**Band gaps of crystals of three elements**

Using FLEUR MaX-R8.1 at the LDA (VWN) level, the band gaps were computed for 12 crystals of three elements, and the table below reports them. These calculations start from structures relaxed in a preceding step with HSE06. No calculation is needed for the mean atomic mass, since it follows from the formula alone.

```
crystal           mean atomic mass (u)  band gap (eV)
Mg5ZnTe6 (P-31m)                  79.4           0.00
Pb2SeS (P4/mmm)                  131.4           0.18
Bi2SeO2 (I4/mmm)                 105.8           0.37
MgSnAs2 (I-42d)                   73.2           0.37
SrSiAs2 (I-42d)                   66.4           0.74
CdSiP2 (I-42d)                    50.6           1.26
KNbO3 (P4mm)                      36.0           1.56
Sc3Ga5N8 (I-4m2)                  37.2           2.09
CuScO2 (R-3m)                     35.1           2.23
BaSrO2 (P-3m1)                    64.2           2.59
ScVO4 (I4_1/amd)                  26.6           2.61
SrCaF4 (P4/nmm)                   33.9           6.61
```

Across the table, crystals with a larger band gap mostly have a lower mean atomic mass, although the link is not strict. The tendency does not hold for BaSrO2 and KNbO3. Here the crystal with the larger band gap is BaSrO2 (2.59 eV against 1.56 eV), but the mean atomic mass of BaSrO2 (64.2 u) is higher than that of KNbO3 (36.0 u).